**Results for films that contain scandium: surface energy, ionisation energy and band gap**

Below are 9 films that contain scandium. For each, the surface energy, ionisation energy and band gap were calculated. The calculations used PBE in CP2K.

| crystal | crystal structure | film | surface energy (J/m²) | ionisation energy (eV) | band gap (eV) |
|---|---|---|---|---|---|
| YSc4N5(100) | C2/m | 14.1 Å | 2.797 | 3.9 | 0.30 |
| ScAlO3(11-20) | R-3 | 10.2 Å | 1.451 | 6.4 | 3.47 |
| Sc2O3(0001) | R-3c | 7.2 Å | 1.181 | 8.4 | 4.77 |
| LaScO3(001) | Pnma | 8.6 Å | 1.157 | 5.4 | 3.48 |
| YScAlInN4(010) | Cm | 3.5 Å | 1.046 | 4.1 | 1.61 |
| Sc2InN3(110) | I4/mmm | 9.2 Å | 0.927 | 4.1 | 1.10 |
| ScAl2InO6(010) | P2_1/c | 5.1 Å | 0.822 | 6.1 | 2.22 |
| ScCuS2(11-20) | P3m1 | 3.7 Å | 0.446 | 5.4 | 1.66 |
| Rb2KScH6(110) | Fm-3m | 13.0 Å | 0.267 | 4.6 | 2.73 |

Sc2O3(0001) has the highest ionisation energy in the table, at 8.4 eV. YSc4N5(100) has the lowest, at 3.9 eV. The ionisation energy tends to follow the band gap. It is mostly higher where the band gap is larger. LaScO3(001) is an exception. Its band gap is larger than that of ScAl2InO6(010), 3.48 eV against 2.22 eV. Yet its ionisation energy is lower, 5.4 eV against 6.1 eV. Of the crystals listed, 4 contain oxygen. Their ionisation energy averages 6.6 eV, against 4.4 eV for the others.